# A survey of shear modulus and elastic constant C33 in crystals of three elements

Listed below are 16 crystals of three elements together with their shear modulus and elastic constant C33, as calculated with PBEsol in the unnamed plane-wave code.

```
crystal   structure  shear modulus (GPa)  C33 (GPa)
Pt2WMo       P4/mmm                  161        502
YPt6B2       P6/mmm                   54        432
GaAlN2       P4/mmm                  184        399
TaNb2Ru3     P4/mmm                   67        328
Al2GaCo3     P4/mmm                  109        296
VMoC          I-4m2                  132        269
NbAlCu2      P4/mmm                   63        199
HfAgSn        P-62m                   34        134
Al2TeC          R3m                   33        119
LaScSn       I4/mmm                   21        119
ZnSnSe2        R-3m                   23         95
BaCuSn3        I4mm                   26         90
InCuTe2       I-42d                   21         68
InAgSe2       P-4m2                   14         68
AlIn2Sb3      P-3m1                   12         67
K5Sr2Sb3     I4/mmm                   11         26
```

- The elastic constant C33 spans a range from 26 GPa for K5Sr2Sb3 to 502 GPa for Pt2WMo.
- As a rule, crystals with a higher elastic constant C33 also tend to have a higher shear modulus, though the tendency is not strict.
- A counterexample is provided by YPt6B2 and VMoC. With an elastic constant C33 of 432 GPa, YPt6B2 lies above VMoC at 269 GPa, but its shear modulus, at 54 GPa, is lower than the 132 GPa found for VMoC.
- If we separate out the 3 crystals that contain indium, their mean elastic constant C33 comes to 68 GPa, while the rest average 231 GPa.